### Worked example: formation energy and density of states near the Fermi level of crystals that contain hafnium

Consider the following 11 crystals that contain hafnium. Their formation energy and density of states near the Fermi level were calculated using VASP at the LDA level, and the results are given in the table. The mean atomic mass column is obtained from the formula alone, not from the computed results.

<table>
<tr><th>crystal</th><th>structure</th><th>mean atomic mass (u)</th><th>formation energy (eV/atom)</th><th>DOS within 0.2 eV of the Fermi level (states/eV per atom)</th></tr>
<tr><td>Hf2Ti3CN4</td><td>C2/m</td><td>56.86</td><td>-1.94</td><td>0.36</td></tr>
<tr><td>Zr3HfC2N2</td><td>Cm</td><td>63.02</td><td>-1.62</td><td>0.25</td></tr>
<tr><td>Hf2Ti4CN</td><td>P-3m1</td><td>71.81</td><td>-0.82</td><td>0.78</td></tr>
<tr><td>ZrHf3N4</td><td>Pm-3m</td><td>85.34</td><td>-2.21</td><td>0.30</td></tr>
<tr><td>HfZn3</td><td>Cu3Au type</td><td>93.66</td><td>-0.21</td><td>0.58</td></tr>
<tr><td>ZrHfC</td><td>Pmn2_1</td><td>93.91</td><td>-0.65</td><td>0.68</td></tr>
<tr><td>Hf2CO</td><td>R-3m</td><td>96.25</td><td>-2.05</td><td>0.26</td></tr>
<tr><td>HfP</td><td>P6_3/mmc</td><td>104.73</td><td>-1.41</td><td>0.24</td></tr>
<tr><td>ZrHfGa</td><td>Ima2</td><td>113.15</td><td>-0.48</td><td>0.89</td></tr>
<tr><td>Hf3Ga3In2</td><td>P-6m2</td><td>121.78</td><td>-0.25</td><td>0.56</td></tr>
<tr><td>HfIrSi</td><td>P-62m</td><td>132.93</td><td>-1.11</td><td>0.47</td></tr>
</table>

Crystals with a higher formation energy tend, on the whole, to have a higher density of states near the Fermi level as well. Compare HfP with ZrHf3N4. The formation energy of HfP is higher (-1.41 eV/atom against -2.21 eV/atom), while its density of states near the Fermi level is lower (0.24 states/eV per atom against 0.30 states/eV per atom). If we group together the 4 crystals that contain nitrogen, their formation energies average -1.65 eV/atom. The other crystals average -0.88 eV/atom.